For 13 crystals of space group P2_1, the formation energy and mean nearest-neighbour distance below were calculated with PBEsol in VASP. Unlike the other columns, the mean atomic mass comes from the formula, not from the calculations.

```
crystal    formation energy (eV/atom)  mean nearest-neighbour distance (Å)  mean atomic mass (u)
WMoSe6                        -0.0478                                2.388                 94.20
CoPtGe2                       -0.2186                                2.396                 99.82
Pt2Bi3As                      -0.2582                                2.652                182.00
Pd2TeSeS2                     -0.2826                                2.336                 80.59
WMoS6                         -0.3557                                2.177                 59.02
TiPtSiGe                      -0.6050                                2.521                 85.92
Al2CoIr                       -0.6230                                2.416                 76.28
SnO2                          -1.3245                                1.940                 50.24
WMoO6                         -2.1160                                1.786                 46.97
VWO4                          -2.2563                                1.922                 49.80
ZrMoO4                        -2.6260                                2.040                 41.86
ZrNbNO3                       -2.6906                                2.016                 41.02
HfVO4                         -2.9707                                1.940                 48.90
```

The mean nearest-neighbour distance ranges from 1.786 Å for WMoO6 to 2.652 Å for Pt2Bi3As. Where the mean nearest-neighbour distance is larger, the mean atomic mass tends to be higher as well.

Compare ZrMoO4 and VWO4: ZrMoO4 has the larger mean nearest-neighbour distance (2.040 Å, 1.922 Å), but the lower mean atomic mass (41.86 u, 49.80 u). Compare TiPtSiGe with CoPtGe2 as well. The mean nearest-neighbour distance of TiPtSiGe is larger (2.521 Å versus 2.396 Å), while its mean atomic mass is lower (85.92 u versus 99.82 u), which is another exception.